In the table below are the minimum direct gaps of 10 crystals that contain bromine. These values were not taken from elsewhere but calculated by us with MS2 in GPAW 26.7.0. All calculations start from structures that had previously been relaxed with r2SCAN. The column for mean atomic mass is derived from the formulas alone and required no calculation.

```
crystal,structure,minimum direct gap (eV),mean atomic mass (u)
Na3ScBr4F2,I4/mmm,4.25,47.2
Li3YBr6,Fm-3m,3.48,58.9
Na3YBr6,Fm-3m,3.65,63.7
Ag3SBr,R3,1.13,87.1
Ag3SBr,Fmm2,1.28,87.1
Ag3SBr,R32,1.21,87.1
YAg3Br6,Fm-3m,0.99,89.2
CsGeIBr2,Amm2,0.94,98.4
Cs2SnI4BrCl,I4mm,0.88,111.9
CsPbIBr2,Amm2,1.47,125.4
```

In most cases, the crystals whose minimum direct gap is larger are those whose mean atomic mass is lower. The comparison between CsPbIBr2 and Ag3SBr (R3) runs the other way. Although the minimum direct gap of CsPbIBr2 is larger, at 1.47 eV against 1.13 eV, its mean atomic mass is higher, at 125.4 u against 87.1 u. If we group together the 4 crystals that contain silver, their mean minimum direct gap comes to 1.15 eV, while the other crystals average 2.44 eV.